### Crystals that contain phosphorus compared by band gaps

Here we compare 17 crystals that contain phosphorus by their band gaps. The values are not measured but calculated, with PBE0@PBE in GPAW 26.7.0. The geometries were not relaxed with the method used here but beforehand with PBEsol. The mean atomic mass is not a result of the calculations. It follows directly from the chemical formula.

| crystal | structure | band gap (eV) | mean atomic mass (u) |
|---|---|---|---|
| InBSbP | R3m | 1.628 | 69.6 |
| Ga4SbAsP2 | I-4 | 2.055 | 67.2 |
| Al3Ga3As5P | Cm | 2.681 | 58.0 |
| AlGa2InAsP3 | Pm | 2.424 | 56.1 |
| AlInP2 | P3m1 | 2.813 | 50.9 |
| AlGa2InP4 | I-42m | 2.937 | 50.6 |
| Na4HgP2 | R-3m | 2.289 | 50.6 |
| Lu2AsPO8 | I-4m2 | 7.103 | 48.7 |
| B2SbP | R3m | 1.563 | 43.6 |
| Al4SbP3 | P-43m | 1.788 | 40.3 |
| MgGeP2 | Pna2_1 | 2.762 | 39.7 |
| ZnP4 | P4_12_12 | 1.944 | 37.9 |
| Al2GaP3 | C222_1 | 2.900 | 36.1 |
| GaBP2 | P3m1 | 1.656 | 35.6 |
| GaBP2 | P-4m2 | 1.680 | 35.6 |
| SrLi4P2 | R-3m | 2.310 | 25.3 |
| Li3PS4 | I-42m | 4.758 | 22.5 |

Of all the crystals listed, Lu2AsPO8 has the largest band gap (7.103 eV) and B2SbP the smallest (1.563 eV). In this table, mean atomic mass and band gap show no clear relation to each other. Among the crystals listed, 4 contain boron. Their band gap averages 1.632 eV, compared with 2.982 eV for the others.